**Calculated elastic constant C33 and mean nearest-neighbour distance for crystals of space group I-42m**

This table records the calculated elastic constant C33 and mean nearest-neighbour distance for 15 crystals of space group I-42m. All calculations were done with PET-MAD-S 1.6 in UPET.

| crystal | C33 (GPa) | mean nearest-neighbour distance (Å) |
|---|---|---|
| Cu2HgSiSe4 | 78.52 | 2.382 |
| Cu2AgPSe4 | 70.96 | 2.349 |
| Na2SrSnS4 | 53.88 | 2.567 |
| Si7C | 178.03 | 2.093 |
| ScZn2CuS4 | 98.35 | 2.337 |
| MgZn3Se4 | 79.19 | 2.470 |
| AlGaIn2Sb4 | 65.46 | 2.718 |
| Mg2InAgSe4 | 57.72 | 2.589 |
| BeAg2SnSe4 | 85.24 | 2.397 |
| ZnCu2GeS4 | 104.16 | 2.275 |
| Cu2AgAsSe4 | 70.42 | 2.430 |
| TiAg4Se4 | 50.88 | 2.544 |
| Cu2AgSbSe4 | 70.79 | 2.458 |
| Cu2AgSbS4 | 82.97 | 2.344 |
| Mg2GaAgS4 | 72.27 | 2.361 |

The mean nearest-neighbour distance and the elastic constant C33 mostly ran in opposite directions: crystals with a larger mean nearest-neighbour distance generally showed a lower elastic constant C33. MgZn3Se4 did not follow this tendency. Its mean nearest-neighbour distance was larger than that of Cu2AgPSe4 (2.470 Å against 2.349 Å), yet its elastic constant C33 was higher, at 79.19 GPa against 70.96 GPa.